A table of mean nearest-neighbour distance and formation energy for crystals of space group Fd-3m

We calculated the mean nearest-neighbour distance and formation energy for 14 crystals of space group Fd-3m and collected the results in the table below. The method was MACE-MPA-0, and the program was MACE 0.3.16. Unlike the other columns, the mean atomic mass needed no calculation. We worked it out from the formula.

```
crystal   mean nearest-neighbour distance (Å)  mean atomic mass (u)  formation energy (eV/atom)
AuPd                                   2.8668                 151.7                       -0.06
LiPb                                   3.2228                 107.1                       -0.16
Co3Te4                                 2.4684                  98.2                       -0.16
Zr2Ag                                  2.8687                  96.8                        0.03
Hf3N4                                  2.1089                  84.5                       -1.70
Ta2Pb2O7                               2.1045                  80.8                       -2.43
Co3Se4                                 2.3211                  70.4                       -0.29
KOs2S6                                 2.4491                  68.0                       -0.16
CsTe2O6                                2.1396                  53.8                       -1.37
AgO2                                   2.1335                  46.6                        0.23
Co3S4                                  2.1621                  43.6                       -0.44
CsSe2O6                                2.0318                  43.0                       -0.82
Ge3N4                                  1.9470                  39.1                        0.02
SiO2                                   1.6149                  20.0                       -2.97
```

The mean nearest-neighbour distance and the mean atomic mass tended to move together. Crystals whose mean nearest-neighbour distance was larger mostly had a mean atomic mass that was higher. Not all crystals followed this. Compared with Ta2Pb2O7, Co3S4 had a larger mean nearest-neighbour distance, 2.1621 Å against 2.1045 Å, and still a lower mean atomic mass, 43.6 u against 80.8 u. For the series Co3S4 2.1621 Å, Co3Se4 2.3211 Å, Co3Te4 2.4684 Å, we replaced one element by the next one down its group. The mean nearest-neighbour distance went up at every step.